# Distance to the site's neighbours and change in volume per atom of point defects in crystals that contain indium: calculated values

The following table presents the distance to the site's neighbours and change in volume per atom of 16 point defects in crystals that contain indium, as calculated with PET-OMat-S using UPET.

\begin{tabular}{lrrrr}
\hline
crystal & crystal structure & defect & mean distance to neighbours (Å) & change in volume (\%) \\
\hline
In & bcc & Cd-doped, cell of 32 atoms & 3.24 & -0.3 \\
InAg6Sn & P4/mmm & Cd-doped, cell of 32 atoms & 2.99 & -0.4 \\
GaInSb2 & P3m1 & Pb-doped, cell of 36 atoms & 2.94 & 0.9 \\
GaInCu2Se4 & I-4 & Pb-doped, cell of 32 atoms & 2.83 & 2.8 \\
InSb & wurtzite & Ga-doped, cell of 36 atoms & 2.74 & -1.0 \\
GaIn3BiAs3 & Amm2 & S-doped, cell of 32 atoms & 2.73 & 0.5 \\
InCuSe2 & I-42d & Hg-doped, cell of 32 atoms & 2.69 & -0.1 \\
AlGaIn2P4 & P3m1 & Pb-doped, cell of 32 atoms & 2.68 & 2.4 \\
GaInPt & half-Heusler & Ni-doped, cell of 24 atoms & 2.63 & -1.5 \\
AlIn5P6 & P-4m2 & Cd-doped, cell of 48 atoms & 2.57 & 1.0 \\
AlInSbP & Pmm2 & Ge-doped, cell of 32 atoms & 2.57 & 0.8 \\
In2PN & P-4m2 & Si-doped, cell of 32 atoms & 2.56 & 0.5 \\
In2AsN & R3m & 12.5\% Cd, −2\% biaxial strain in the (0001) plane & 2.36 & 0.6 \\
AlGa3In2N6 & P3m1 & 16.7\% Cd & 2.22 & 3.0 \\
Sc2AlIn3N6 & Pm & Si-doped, cell of 24 atoms & 2.18 & 0.3 \\
InGaZnO4 & R3m & Fe-doped, cell of 49 atoms & 1.98 & 0.2 \\
\hline
\end{tabular}

The values given here reveal no systematic dependence of the distance to the site's neighbours on the change in volume per atom. The distance to the site's neighbours ranges from 1.98 Å for Fe-doped InGaZnO4 to 3.24 Å for Cd-doped In. Among the crystals in the table, 4 contain nitrogen. Their mean distance to the site's neighbours is 2.33 Å, compared with 2.72 Å for the remainder.